The elastic constant C12, Young's modulus and formation energy given here for 19 crystals of space group F-43m were calculated, with PET-OMat-S as the method and UPET 0.3.1 as the code. Not every crystal here is known to be makeable. Calculations of this kind cannot show that, and some of these crystals exist only on paper.

| crystal | C12 (GPa) | Young's modulus (GPa) | formation energy (eV/atom) |
|---|---|---|---|
| TiCoNiMo | 160.6 | 174 | −0.055 |
| YNbFe4 | 88.3 | 129 | −0.033 |
| MnCoRhGe | 155.1 | 175 | −0.318 |
| Hf5SnN8 | 158.9 | 224 | −1.418 |
| LaScIr4 | 157.2 | 163 | −0.682 |
| ErNbMo4 | 151.3 | 142 | 0.061 |
| ZnBe4Ag | 57.2 | 215 | −0.006 |
| LiInCdNi | 60.1 | 94 | −0.219 |
| HfCo4Mo | 130.8 | 212 | −0.127 |
| ScZrIr4 | 172.4 | 274 | −0.730 |
| Li2InPt | 66.4 | 55 | −0.587 |
| TiTaAlMo | 152.4 | 112 | −0.218 |
| TaMnAlCo | 120.4 | 313 | −0.410 |
| Zr5SiN8 | 149.9 | 244 | −1.396 |
| Mn4AlCuSe8 | 57.6 | 57 | −0.502 |
| Nb4FeS8 | 74.8 | 44 | −0.899 |
| AlCoAgIr | 162.2 | 78 | −0.003 |
| YHfFe4 | 60.3 | 131 | −0.143 |
| TiNbCo4 | 138.4 | 267 | −0.237 |

At the top of the range in formation energy sits ErNbMo4 with 0.061 eV/atom, and at the bottom Hf5SnN8 with −1.418 eV/atom. We see no clear connection between the Young's modulus and the formation energy among these crystals. For the 4 entries that contain molybdenum, the formation energy averages −0.085 eV/atom. The remaining entries average −0.506 eV/atom.